**Crystals with the half-Heusler structure compared by lattice parameter a and shear modulus**

This table brings together 10 crystals with the half-Heusler structure and their lattice parameter a and shear modulus. The numbers come from PET-MAD-S 1.6 calculations run in UPET 0.3.1.

| crystal | a (Å) | shear modulus (GPa) |
|---|---|---|
| SnNF | 5.208 | 62.65 |
| PdPtSi | 5.685 | 53.74 |
| TiPdSn | 6.176 | 51.91 |
| HfRuTe | 6.269 | 51.78 |
| ZrRuTe | 6.297 | 51.18 |
| HfPdSn | 6.317 | 61.27 |
| InPtSn | 6.421 | 28.73 |
| ScAuSn | 6.462 | 43.89 |
| YInPd | 6.651 | 17.31 |
| YPdBi | 6.685 | 37.00 |

The lattice parameter a and the shear modulus mostly pull in opposite directions here: a larger lattice parameter a usually comes with a lower shear modulus. HfPdSn goes against this: its lattice parameter a is larger than that of TiPdSn (6.317 Å against 6.176 Å), yet its shear modulus is higher (61.27 GPa against 51.91 GPa). Looking down the shear modulus column, the largest value belongs to SnNF (62.65 GPa) and the smallest to YInPd (17.31 GPa).